**Crystals of space group P31m and their calculated transverse speed of sound and minimum direct gap**

Calculations with r2SCAN in the unnamed plane-wave code give the transverse speed of sound and minimum direct gap listed below for 7 crystals of space group P31m.

\begin{tabular}{lrr}
\hline
crystal & transverse speed of sound (km/s) & minimum direct gap (eV) \\
\hline
AlGa2In3N6 & 3.5 & 0.948 \\
AlGa2In3As6 & 2.6 & 0.448 \\
Al6AsN5 & 5.4 & 3.480 \\
GaIn5N6 & 3.1 & 0.292 \\
GaIn5P6 & 2.8 & 1.181 \\
AlGa2In3P6 & 3.2 & 1.422 \\
Al3Ga2InP6 & 3.8 & 2.079 \\
\hline
\end{tabular}

- In most cases, the crystals with a larger minimum direct gap are also those with a higher transverse speed of sound.
- The tendency does not hold for every pair. For AlGa2In3As6, the minimum direct gap is larger than for GaIn5N6 (0.448 eV and 0.292 eV), but the transverse speed of sound is lower (2.6 km/s and 3.1 km/s).
- The series AlGa2In3N6 0.948 eV, AlGa2In3P6 1.422 eV, AlGa2In3As6 0.448 eV exchanges one element for the next member of its group, but the minimum direct gap does not change monotonically along it.